### Table of minimum direct gaps for crystals that contain indium

Here are minimum direct gaps for 19 crystals that contain indium. The calculations used optB88-vdW and were carried out in VASP 6.6.1. The structures used here come from an earlier relaxation with PBE+D3(BJ). The column of mean atomic mass comes from the chemical formula alone.

| crystal | structure | mean atomic mass (u) | minimum direct gap (eV) |
|---|---|---|---|
| InBiSe3 | C2/m | 112 | 0.44 |
| InCuI3Br | Cm | 106 | 0.38 |
| GaInTeSe | P3m1 | 98 | 0.16 |
| InSe | R3m | 97 | 0.21 |
| InSe | P-6m2 | 97 | 0.21 |
| In4Se3S | P3m1 | 91 | 0.37 |
| GaInSe2 | P6_3mc | 86 | 0.32 |
| In2SeS | P6_3mc | 85 | 0.50 |
| In2SeS | P-6m2 | 85 | 0.41 |
| Ga7InSe8 | P3m1 | 77 | 0.52 |
| AlInSe3 | Cm | 76 | 1.20 |
| GaInSeS | P3m1 | 74 | 0.68 |
| GaInSeS | P-6m2 | 74 | 0.53 |
| Ga3InSe2S2 | P3m1 | 68 | 0.76 |
| GaInS2 | R3m | 62 | 0.86 |
| GaInS2 | P-3m1 | 62 | 0.92 |
| GaInS2 | P6_3mc | 62 | 0.90 |
| InCuCl4 | P2/m | 53 | 0.47 |
| AlInS3 | Cm | 48 | 1.85 |

- The minimum direct gap ranges from 0.16 eV for GaInTeSe to 1.85 eV for AlInS3.
- A higher mean atomic mass tends to go with a smaller minimum direct gap.
- AlInSe3 and InCuCl4 run against this tendency. The mean atomic mass of AlInSe3 is higher, at 76 u against 53 u. Yet its minimum direct gap is larger, at 1.20 eV against 0.47 eV.
- InBiSe3 and GaInSe2 likewise break the pattern. The mean atomic mass is higher for InBiSe3 (112 u) than for GaInSe2 (86 u). The minimum direct gap of InBiSe3 (0.44 eV) is still larger than that of GaInSe2 (0.32 eV).
- The mean minimum direct gap is 0.49 eV for the 13 crystals that contain selenium. For the remaining crystals it is 0.90 eV.